Films that contain antimony and their computed band gap and electron affinity

The table lists band gap and electron affinity for 9 films that contain antimony. All values were calculated with WC in SIESTA 5.4.2. The geometries used here were relaxed with PBEsol first.

```
crystal,crystal structure,film,band gap (eV),electron affinity (eV)
Y2CoAgSb2(11-20),R3m,9.1 Å,0.19,3.16
ZnSb(010),Pbca,7.7 Å,0.58,3.91
ScPdSb(110),half-Heusler,4.4 Å,0.60,3.28
AlGa2Sb2As(010),Imm2,8.5 Å,0.68,3.91
In2SbAs(110),–,"9 Å, Sb at the surface",0.73,3.66
BiSbSe3(100),Pnma,11.6 Å,0.95,4.31
In3SbAsP(010),Cm,8.7 Å,1.11,3.71
GaIn4Sb5(100),Imm2,4.6 Å,1.14,3.59
Ga3Sb2As(100),Imm2,4.2 Å,1.20,3.68
```

The electron affinity ranges from 3.16 eV for Y2CoAgSb2(11-20) to 4.31 eV for BiSbSe3(100). No clear pattern links the band gap to the electron affinity in this set.